For 8 crystals of space group P-6m2, the density and basal-plane product of resistivity and mean free path were calculated with PBE using VASP 6.6.1. The results are collected in the following table.

| crystal | density (g/cm³) | basal-plane product of resistivity and mean free path (×10⁻¹⁶ Ω m²) |
|---|---|---|
| Al2NiCu | 5.5 | 10.593 |
| Al2NiAg | 6.2 | 10.519 |
| Cu2PdSn | 8.4 | 8.603 |
| InCo2Sb | 8.4 | 8.451 |
| Co2CuRu | 9.8 | 6.444 |
| W2MoN3 | 13.5 | 6.192 |
| NiRu2Mo | 10.8 | 5.557 |
| NiRu5 | 11.7 | 5.013 |

The density ranges from 5.5 g/cm³ for Al2NiCu to 13.5 g/cm³ for W2MoN3. There is a general tendency for the basal-plane product of resistivity and mean free path to be smaller in crystals with a higher density. Not every pair follows the trend, however. W2MoN3 has a higher density than NiRu2Mo, with 13.5 g/cm³ compared with 10.8 g/cm³, but its basal-plane product of resistivity and mean free path of 6.192 ×10⁻¹⁶ Ω m² is larger than the 5.557 ×10⁻¹⁶ Ω m² of NiRu2Mo. Averaged over the 3 crystals that contain ruthenium, the density is 10.8 g/cm³. For the others, the average is 8.4 g/cm³.